# Computed formation energy, volume per atom and maximum atomic spin moment of crystals that contain nickel

We computed formation energy, volume per atom and maximum atomic spin moment with PBE+U in VASP for 15 crystals that contain nickel, and the table gives the results. The mean atomic mass column is not a result of the calculations but follows from the formula.

| crystal | formation energy (eV/atom) | mean atomic mass (u) | volume per atom (Å³) | max. spin moment of an atom (μB) |
|---|---|---|---|---|
| CrNiO3 (R-3) | −1.678 | 32 | 9.98 | 2.7 |
| Ni3SbO6 (R3) | −1.419 | 39 | 10.62 | 1.8 |
| Ni2P2O7 (P2_1/c) | −2.241 | 26 | 10.72 | 1.8 |
| FeNiSi2O6 (C2/c) | −2.517 | 27 | 10.75 | 3.8 |
| MnNiAgO4 (Imma) | −1.235 | 41 | 11.60 | 3.3 |
| NaNiMo2O8 (P2/c) | −1.833 | 33 | 11.92 | 1.5 |
| V6Mn2NiO18 (P-1) | −2.231 | 28 | 12.09 | 4.5 |
| Na2MnNiF7 (Imma) | −2.766 | 27 | 13.08 | 3.8 |
| SrMn3NiO8 (R-3m) | −2.046 | 34 | 13.81 | 3.2 |
| Eu3Ni7B2 (P-6m2) | −0.172 | 74 | 14.70 | 6.8 |
| Sr4Sc2Ni2O9 (Fmmm) | −2.797 | 41 | 15.31 | 1.6 |
| NiHg3F8 (Cmcm) | −1.842 | 68 | 15.75 | 1.8 |
| Rb2ZnNi2O4 (C2/c) | −1.323 | 46 | 16.14 | 1.8 |
| Ba3SrNi2O6 (Cc) | −2.337 | 59 | 17.09 | 1.7 |
| EuCd9Ni2 (P6/mmm) | −0.087 | 107 | 22.30 | 6.8 |

Of all entries, EuCd9Ni2 has the largest volume per atom, at 22.30 Å³, and CrNiO3 the smallest, at 9.98 Å³. The volume per atom and the mean atomic mass move in the same direction for most of these crystals, with a larger volume per atom generally meaning a higher mean atomic mass. The tendency does not hold for Na2MnNiF7 and Ni3SbO6. The volume per atom is 13.08 Å³ for Na2MnNiF7 and 10.62 Å³ for Ni3SbO6, while the mean atomic mass is 27 u and 39 u respectively, so the mean atomic mass of Na2MnNiF7 is lower. The 11 crystals that contain oxygen have a mean volume per atom of 12.73 Å³, and the others one of 16.46 Å³.